The table lists the formation energy and volume per atom of 9 crystals of space group P31m, calculated with PET-MAD-S 1.6 in UPET. The mean atomic masses listed are formula-based values, not calculation results.

| crystal | mean atomic mass (u) | formation energy (eV/atom) | volume per atom (Å³) |
|---|---|---|---|
| Mg3Zn3Cd4Hg2S12 | 62.69 | -0.97 | 23.309 |
| TiMoC | 51.94 | -0.58 | 12.649 |
| In6SbAs2P3 | 87.79 | -0.32 | 28.020 |
| Al3Ga2InP6 | 43.42 | -0.59 | 21.231 |
| Al3Ga2InN6 | 34.94 | -1.04 | 11.510 |
| Sc2AlGa3As6 | 64.63 | -0.62 | 24.888 |
| PtBi2 | 204.35 | -0.22 | 26.568 |
| Al3Ga2InSb6 | 88.81 | -0.23 | 30.136 |
| Al3Ga2InAs6 | 65.40 | -0.50 | 23.739 |

Among the listed crystals, volume per atom is largest for Al3Ga2InSb6 (30.136 Å³) and smallest for Al3Ga2InN6 (11.510 Å³). A larger volume per atom is mostly accompanied by a higher mean atomic mass. In6SbAs2P3 deviates from this trend: its volume per atom (28.020 Å³) exceeds that of PtBi2 (26.568 Å³), yet its mean atomic mass (87.79 u) is lower than that of PtBi2 (204.35 u).

Calculations of this type do not determine synthesisability. Several of the crystals considered may exist only on paper.